In this exercise we work with 11 films that contain cadmium, whose mean nearest-neighbour distance and surface energy were computed at the PET-MAD-S 1.6 level in UPET 0.3.1.

| crystal | crystal structure | film | mean nearest-neighbour distance (Å) | surface energy (J/m²) |
|---|---|---|---|---|
| CdF2(110) | fluorite | 15.2 Å | 2.30 | 0.728 |
| Cd3Br4F2(100) | I4/mmm | 7.9 Å | 2.42 | 0.126 |
| Zn2Cd3TeSe4(010) | Cm | 4.3 Å | 2.48 | 0.297 |
| Cd2SeS(11-20) | P3m1 | 4.3 Å | 2.49 | 0.324 |
| Cd3Os4Si3(100) | C2/m | 21.0 Å | 2.52 | 1.293 |
| CdSe(10-10) | wurtzite | 11.4 Å | 2.60 | 0.321 |
| Cd3TeSe2(10-10) | P6_3mc | 3.8 Å | 2.61 | 0.255 |
| Na2CdCl4(010) | Pbam | 11.8 Å | 2.64 | 0.264 |
| Cd5Te4S(11-20) | R3m | 6.9 Å | 2.70 | 0.302 |
| LiCdAg2(110) | Heusler | 7.0 Å | 2.76 | 0.754 |
| BaCd2Sb2(10-11) | P-3m1 | 3.7 Å | 2.95 | 0.365 |

If the crystals are sorted by surface energy, the mean nearest-neighbour distance column does not follow in any clear way. Of all entries, BaCd2Sb2(10-11) shows the largest mean nearest-neighbour distance (2.95 Å), while CdF2(110) shows the smallest (2.30 Å).